The values below are calculated, not measured. They give the density of states near the Fermi level and work function of 6 films that contain niobium, from r2SCAN+rVV10 runs in VASP 6.6.1. The crystal structures were relaxed beforehand with r2SCAN.

```
crystal,crystal structure,film,DOS within 0.2 eV of the Fermi level (states/eV per atom),work function (eV)
NbN(10-10),NiAs type,10.2 Å,0.397,3.876
NbAl3(100),I4/mmm,9.6 Å,0.412,4.448
NbSi2(0001),P6_222,13.1 Å,0.608,4.115
NbNi3(100),Pmmn,8.4 Å,0.716,4.850
NbW(010),Cmme,6.8 Å,0.930,4.845
NbAlRu2(110),P4/mmm,4.4 Å,0.966,4.689
```

In most cases, a crystal with a larger work function also has a higher density of states near the Fermi level. This is a tendency, not a law. Among the departures from this tendency is NbNi3(100). Its work function of 4.850 eV exceeds the 4.689 eV of NbAlRu2(110), whereas its density of states near the Fermi level (0.716 states/eV per atom) is lower than the 0.966 states/eV per atom found for NbAlRu2(110). The work function is largest for NbNi3(100) (4.850 eV) and smallest for NbN(10-10) (3.876 eV).